## Results for crystals that contain gold: formation energy and volume per atom

For 7 crystals that contain gold, the formation energy and volume per atom were calculated with PBEsol using SIESTA, and the results are given below.

| crystal | formation energy (eV/atom) | volume per atom (Å³) |
|---|---|---|
| BaAu2 (P6/mmm) | -0.649 | 27.4 |
| SrAuGe3 (I4mm) | -0.469 | 21.7 |
| Au3Pd3Sn2 (Pm) | -0.293 | 17.2 |
| RbAu5 (P6/mmm) | -0.116 | 21.4 |
| Au12Sn3Sb (Pmm2) | -0.058 | 18.8 |
| Ag2AuSn (Pmm2) | 0.061 | 18.8 |
| InNi2Au2Pd2Ge (P3m1) | 0.091 | 15.3 |

Crystals with a larger volume per atom mostly had a lower formation energy. Au12Sn3Sb and Au3Pd3Sn2 did not follow this tendency. Au12Sn3Sb had the larger volume per atom of the two (18.8 Å³ against 17.2 Å³), but its formation energy of -0.058 eV/atom was higher than the -0.293 eV/atom of Au3Pd3Sn2. Although SrAuGe3 and RbAu5 were nearly matched in volume per atom (21.7 Å³ against 21.4 Å³), the formation energy came out at -0.469 eV/atom for SrAuGe3 and -0.116 eV/atom for RbAu5. The calculated formation energy was highest for InNi2Au2Pd2Ge (0.091 eV/atom) and lowest for BaAu2 (-0.649 eV/atom).